For 20 crystals of space group P6/mmm, Quantum ESPRESSO calculations at the PBE level give the density of states near the Fermi level, density and mean nearest-neighbour distance shown below.

```json
[
  {"crystal": "Ta", "DOS within 0.2 eV of the Fermi level (states/eV per atom)": 1.101, "density (g/cm³)": 16.15, "mean nearest-neighbour distance (Å)": 2.728},
  {"crystal": "LaSi2", "DOS within 0.2 eV of the Fermi level (states/eV per atom)": 0.742, "density (g/cm³)": 4.98, "mean nearest-neighbour distance (Å)": 2.676},
  {"crystal": "ZnCo", "DOS within 0.2 eV of the Fermi level (states/eV per atom)": 0.674, "density (g/cm³)": 7.12, "mean nearest-neighbour distance (Å)": 2.473},
  {"crystal": "MoGe", "DOS within 0.2 eV of the Fermi level (states/eV per atom)": 0.606, "density (g/cm³)": 7.65, "mean nearest-neighbour distance (Å)": 2.676},
  {"crystal": "CaLi5", "DOS within 0.2 eV of the Fermi level (states/eV per atom)": 0.600, "density (g/cm³)": 0.85, "mean nearest-neighbour distance (Å)": 3.010},
  {"crystal": "RuSi2", "DOS within 0.2 eV of the Fermi level (states/eV per atom)": 0.582, "density (g/cm³)": 6.45, "mean nearest-neighbour distance (Å)": 2.502},
  {"crystal": "NbGa2", "DOS within 0.2 eV of the Fermi level (states/eV per atom)": 0.544, "density (g/cm³)": 7.91, "mean nearest-neighbour distance (Å)": 2.659},
  {"crystal": "BaAs2", "DOS within 0.2 eV of the Fermi level (states/eV per atom)": 0.526, "density (g/cm³)": 5.51, "mean nearest-neighbour distance (Å)": 2.966},
  {"crystal": "TlBi2", "DOS within 0.2 eV of the Fermi level (states/eV per atom)": 0.505, "density (g/cm³)": 10.54, "mean nearest-neighbour distance (Å)": 3.355},
  {"crystal": "AuBi2", "DOS within 0.2 eV of the Fermi level (states/eV per atom)": 0.497, "density (g/cm³)": 12.20, "mean nearest-neighbour distance (Å)": 3.161},
  {"crystal": "AgBi2", "DOS within 0.2 eV of the Fermi level (states/eV per atom)": 0.455, "density (g/cm³)": 10.10, "mean nearest-neighbour distance (Å)": 3.216},
  {"crystal": "YAg3Si2", "DOS within 0.2 eV of the Fermi level (states/eV per atom)": 0.434, "density (g/cm³)": 6.82, "mean nearest-neighbour distance (Å)": 2.739},
  {"crystal": "Al", "DOS within 0.2 eV of the Fermi level (states/eV per atom)": 0.433, "density (g/cm³)": 2.61, "mean nearest-neighbour distance (Å)": 2.706},
  {"crystal": "VB2", "DOS within 0.2 eV of the Fermi level (states/eV per atom)": 0.413, "density (g/cm³)": 5.13, "mean nearest-neighbour distance (Å)": 1.918},
  {"crystal": "ZrAl2", "DOS within 0.2 eV of the Fermi level (states/eV per atom)": 0.402, "density (g/cm³)": 4.44, "mean nearest-neighbour distance (Å)": 2.706},
  {"crystal": "TaB2", "DOS within 0.2 eV of the Fermi level (states/eV per atom)": 0.354, "density (g/cm³)": 12.18, "mean nearest-neighbour distance (Å)": 2.006},
  {"crystal": "NbB2", "DOS within 0.2 eV of the Fermi level (states/eV per atom)": 0.344, "density (g/cm³)": 6.84, "mean nearest-neighbour distance (Å)": 2.011},
  {"crystal": "Li2Ag", "DOS within 0.2 eV of the Fermi level (states/eV per atom)": 0.342, "density (g/cm³)": 4.12, "mean nearest-neighbour distance (Å)": 2.664},
  {"crystal": "RbC8", "DOS within 0.2 eV of the Fermi level (states/eV per atom)": 0.240, "density (g/cm³)": 2.43, "mean nearest-neighbour distance (Å)": 1.635},
  {"crystal": "Hg", "DOS within 0.2 eV of the Fermi level (states/eV per atom)": 0.146, "density (g/cm³)": 11.30, "mean nearest-neighbour distance (Å)": 3.242}
]
```

Density of states near the Fermi level ranges from 0.146 states/eV per atom for Hg to 1.101 states/eV per atom for Ta. Sorting by density of states near the Fermi level leaves the mean nearest-neighbour distance without a clear pattern. Replacing one element by its heavier group neighbours gives no steady trend in density of states near the Fermi level: VB2 0.413 states/eV per atom, NbB2 0.344 states/eV per atom, TaB2 0.354 states/eV per atom.